For 11 films with (11-20) faces we compute the band gap, electron affinity and ionisation energy with r2SCAN in VASP 6.6.1. The table gives the values. A relaxation with PBEsol precedes these calculations and fixes the structures.

| crystal | crystal structure | film | band gap (eV) | electron affinity (eV) | ionisation energy (eV) |
|---|---|---|---|---|---|
| CaAlAs(11-20) | P3m1 | 5.9 Å | 0.40 | 3.57 | 3.961 |
| AlBAsN(11-20) | R3m | 9.8 Å | 1.01 | 3.83 | 4.840 |
| GaInSbAs(11-20) | R3m | 10.8 Å | 0.88 | 4.01 | 4.896 |
| GaInSbP(11-20) | P3m1 | 6.3 Å | 0.43 | 4.64 | 5.072 |
| GaIn4As5(11-20) | R3m | 4.2 Å | 1.82 | 3.53 | 5.350 |
| Al5AsP2N2(11-20) | R3m | 7.1 Å | 1.67 | 3.79 | 5.459 |
| KNaI2(11-20) | R-3m | 7.1 Å | 3.95 | 1.56 | 5.510 |
| ZnTe(11-20) | wurtzite | 8.6 Å | 2.63 | 2.97 | 5.594 |
| AlGaPN(11-20) | P3m1 | 3.5 Å | 2.79 | 3.10 | 5.893 |
| MgSe(11-20) | wurtzite | 4.2 Å | 3.70 | 3.01 | 6.706 |
| AlH3(11-20) | R-3c | 4.4 Å | 3.62 | 3.16 | 6.771 |

Sorting by band gap, we find that the electron affinity mostly falls as the band gap rises. A comparison of AlBAsN(11-20) and CaAlAs(11-20) runs against this tendency. AlBAsN(11-20) has the larger band gap of the two (1.01 eV against 0.40 eV), while its electron affinity (3.83 eV) is larger than that of CaAlAs(11-20) (3.57 eV). AlH3(11-20) and ZnTe(11-20) contradict the tendency too. The band gap is 3.62 eV for AlH3(11-20) and 2.63 eV for ZnTe(11-20), so AlH3(11-20) has the larger band gap, yet the electron affinity of AlH3(11-20), at 3.16 eV, is larger than the value of 2.97 eV for ZnTe(11-20). Among the crystals, GaInSbP(11-20) reaches the largest electron affinity with 4.64 eV, while KNaI2(11-20) shows the smallest electron affinity with 1.56 eV. Grouping the 3 crystals that contain indium gives a mean electron affinity of 4.06 eV. Outside this group the mean is 3.12 eV.